Calculations with r2SCAN in VASP 6.6.1 provided the band gap on the k-point mesh and maximum atomic spin moment of 17 crystals of space group R-3, which are summarized in the table below. The geometries were taken from an earlier relaxation with PBE+U. Gaps under 0.1 eV are given as zero.

| crystal | gap on the k-point mesh (eV) | max. spin moment of an atom (μB) |
|---|---|---|
| LiV4Fe3O12 | 0.00 | 3.6 |
| CoAg3F6 | 0.00 | 3.2 |
| Mn4ZnNi3O12 | 0.19 | 2.9 |
| La2GaCoO6 | 1.54 | 0.0 |
| V6ReO12 | 0.00 | 1.7 |
| NaVAsO4 | 0.74 | 2.5 |
| Cr6ReO12 | 0.53 | 3.0 |
| MnCoO3 | 0.00 | 3.0 |
| KCr7O12 | 0.00 | 3.0 |
| RbCrSbO4 | 0.71 | 2.9 |
| CoSiO3 | 1.28 | 2.7 |
| ZrNiO3 | 2.87 | 1.7 |
| Ca6Co3RhO12 | 0.00 | 3.0 |
| Rb6CoIr3O12 | 0.62 | 1.1 |
| BaNi2P2O8 | 3.14 | 1.7 |
| NaCr3Al4O12 | 0.00 | 2.6 |
| CaNiC2O6 | 3.01 | 1.7 |

Crystals that contain nickel, of which there are 4, show a mean band gap on the k-point mesh of 2.30 eV, while the other crystals average 0.42 eV. When the crystals are compared pairwise, the one with the larger band gap on the k-point mesh mostly has the smaller maximum atomic spin moment. Against this trend, RbCrSbO4 has a larger band gap on the k-point mesh than V6ReO12 (0.71 eV versus 0.00 eV), and still the maximum atomic spin moment of RbCrSbO4 is larger: 2.9 μB against 1.7 μB. The comparison of Cr6ReO12 with NaCr3Al4O12 also runs against the tendency. Although the band gap on the k-point mesh of Cr6ReO12 is larger (0.53 eV against 0.00 eV), its maximum atomic spin moment of 3.0 μB is larger than the 2.6 μB found for NaCr3Al4O12.